### Mean nearest-neighbour distance, work function, maximum atomic spin moment and surface energy of films with (110) faces

Calculations with PBEsol in VASP 6.6.1 give the mean nearest-neighbour distance, work function, maximum atomic spin moment and surface energy of the 11 films with (110) faces listed here.

| crystal | crystal structure | film | mean nearest-neighbour distance (Å) | work function (eV) | max. spin moment of an atom (μB) | surface energy (J/m²) |
|---|---|---|---|---|---|---|
| CoPt(110) | P4/mmm | 9.4 Å | 2.5685 | 5.2 | 2.0 | 2.6 |
| Co5Pd(110) | P4/mmm | 5.4 Å | 2.4020 | 4.9 | 1.9 | 2.6 |
| FeNi(110) | P4/mmm | 5.3 Å | 2.4421 | 4.8 | 2.9 | 2.7 |
| CoAg(110) | P4/nmm | 3.9 Å | 2.4446 | 4.7 | 1.9 | 1.7 |
| Fe4Co(110) | I4/m | 13.3 Å | 2.4057 | 4.2 | 2.9 | 3.0 |
| EuZn3(110) | Fm-3m | 7.0 Å | 2.7628 | 3.4 | 6.6 | 0.9 |
| GdN(110) | rock salt | 10.4 Å | 2.2841 | 2.4 | 6.8 | 2.0 |
| FeCoNi2(110) | Pmmm | 4.0 Å | 2.3726 | 5.1 | 2.8 | 2.4 |
| MnFeNi(110) | I4mm | 3.4 Å | 2.3878 | 4.5 | 3.6 | 2.8 |
| Co3Ni2Ru(110) | Pmmm | 4.1 Å | 2.3895 | 5.2 | 1.7 | 2.4 |
| FeCo(110) | CsCl type | 6.0 Å | 2.3858 | 5.0 | 2.8 | 2.6 |

The maximum atomic spin moment and the work function broadly move in opposite directions: where the maximum atomic spin moment is larger, the work function is mostly smaller. FeCoNi2(110) and CoAg(110) go against this tendency. The maximum atomic spin moment of FeCoNi2(110) is larger (2.8 μB against 1.9 μB), while its work function is larger: 5.1 eV against 4.7 eV.